### Calculated maximum shift of a host atom, defect formation energy and outward shift of the neighbours for point defects in crystals that contain silicon

Listed below are 9 point defects in crystals that contain silicon with their maximum shift of a host atom, defect formation energy and outward shift of the neighbours, all calculated in VASP with PBE+D3(BJ).

```
crystal    crystal structure                                               defect  max. shift of a host atom (Å)  defect formation energy (eV)  mean outward shift of neighbours (Å)
MgSiO3                   R3c                         Mg vacancy, cell of 39 atoms                           0.13                           8.5                                  0.08
SiC                   P6_3mc           Si vacancy (site 2 of 2), cell of 31 atoms                           0.29                           7.1                                  0.23
SiSnS4                 P-4m2                         Si vacancy, cell of 23 atoms                           0.48                           5.2                                 -0.34
Si3As2O9              P6_3/m  O vacancy (next to 1 As and 1 Si), cell of 27 atoms                           0.40                           4.2                                 -0.31
Hg2SiO4                 Fddd                         Hg vacancy, cell of 27 atoms                           0.25                           3.7                                  0.15
SiP2                    Pbam           Si vacancy (site 1 of 2), cell of 47 atoms                           1.20                           2.5                                 -0.28
MgAl2SiO6              P-3m1                  Mg-on-Si antisite, cell of 40 atoms                           0.17                           2.3                                  0.15
SiSe2                   Ibam                         Se vacancy, cell of 35 atoms                           0.35                           1.5                                 -0.05
ZnAl2SiO6              P-3m1                  Si-on-Zn antisite, cell of 40 atoms                           0.35                           0.2                                 -0.26
```

In most cases, a crystal with a larger outward shift of the neighbours has a smaller maximum shift of a host atom. One exception is the Si vacancy in SiC. It has a larger outward shift of the neighbours than the Mg vacancy in MgSiO3, 0.23 Å against 0.08 Å, but a larger maximum shift of a host atom, 0.29 Å against 0.13 Å. The maximum shift of a host atom ranges from 0.13 Å for the Mg vacancy in MgSiO3 to 1.20 Å for the Si vacancy in SiP2. A mean maximum shift of a host atom of 0.26 Å holds for the 5 crystals that contain oxygen, and one of 0.58 Å for the others.

The defects are neutral, and their energies are for atoms exchanged with the pure elements.